Summary of surface energy and mean nearest-neighbour distance across films with (11-20) faces

This table holds surface energy and mean nearest-neighbour distance of 11 films with (11-20) faces, each computed with PET-OMat-S using UPET 0.3.1.

| crystal | crystal structure | film | surface energy (J/m²) | mean nearest-neighbour distance (Å) |
|---|---|---|---|---|
| SiC(11-20) | P3m1 | 9.3 Å | 2.7 | 1.7454 |
| SrZrPI(11-20) | R3m | 4.0 Å | 0.6 | 2.7238 |
| CdSnTe3(11-20) | R3m | 8.7 Å | 0.0 | 2.8674 |
| In3NiPd(11-20) | P3m1 | 8.9 Å | 0.8 | 2.6800 |
| Al2SbAs(11-20) | P3m1 | 8.4 Å | 0.5 | 2.5084 |
| NiCuSb2(11-20) | P-3m1 | 6.1 Å | 0.8 | 2.5536 |
| CoCu2Ru(11-20) | P3m1 | 5.1 Å | 2.1 | 2.4383 |
| KMgAs(11-20) | P6_3mc | 4.5 Å | 0.4 | 2.7057 |
| Ni2PtSi4(11-20) | R-3m | 3.7 Å | 1.3 | 2.2616 |
| In2SbAs(11-20) | R3m | 6.7 Å | 0.4 | 2.7467 |
| Al3GaSb4(11-20) | R3m | 4.4 Å | 0.4 | 2.6411 |

The mean nearest-neighbour distance is largest for CdSnTe3(11-20) and smallest for SiC(11-20), at 2.8674 Å and 1.7454 Å. In most cases a higher surface energy comes with a smaller mean nearest-neighbour distance.

Not every pair follows this. For SrZrPI(11-20) the surface energy is 0.6 J/m², for Al3GaSb4(11-20) it is 0.4 J/m², yet the mean nearest-neighbour distance of SrZrPI(11-20), at 2.7238 Å, is larger than the 2.6411 Å of Al3GaSb4(11-20). Likewise, In3NiPd(11-20) has a higher surface energy than Al2SbAs(11-20) (0.8 J/m² against 0.5 J/m²) while its mean nearest-neighbour distance (2.6800 Å) is larger than that of Al2SbAs(11-20) (2.5084 Å).